## A survey of volume per atom and density in crystals that contain zirconium

For 9 crystals that contain zirconium we collect here the volume per atom and density, obtained from calculations with SevenNet-l3i5 in SevenNet 0.13.0. The mean atomic mass is not a result of the calculations. It follows directly from the chemical formula.

```
crystal	structure	mean atomic mass (u)	volume per atom (Å³)	density (g/cm³)
ZrHfGe2O6	Pmm2	51.10	14.4	5.911
ZrTiO4	P-4m2	33.85	10.9	5.140
ZrCo6Ge6	P6/mmm	67.74	13.3	8.431
ZrHfSiGe	Pmn2_1	92.61	18.1	8.488
ZrHf2NbO8	C222	55.76	14.3	6.497
ZrSnPb2O6	Pmm2	72.03	14.7	8.111
BaSrZrHfO6	P4/mmm	59.07	14.8	6.625
Zr2Ti3N5	C2/m	39.61	10.7	6.132
RbLaZrHfO6	Cm	59.01	14.6	6.709
```

Crystals with a higher mean atomic mass mostly show a larger volume per atom too, even if a few do not follow this pattern. A counterexample is provided by ZrCo6Ge6 and ZrHfGe2O6. With a mean atomic mass of 67.74 u, ZrCo6Ge6 lies above ZrHfGe2O6 at 51.10 u, but its volume per atom, at 13.3 Å³, is smaller than the 14.4 Å³ found for ZrHfGe2O6. In this set, no crystal exceeds ZrHfSiGe in volume per atom (18.1 Å³), and none falls below Zr2Ti3N5 (10.7 Å³). A useful split is between the 5 crystals that contain hafnium and the others. The mean volume per atom is 15.2 Å³ for the former and 12.4 Å³ for the latter.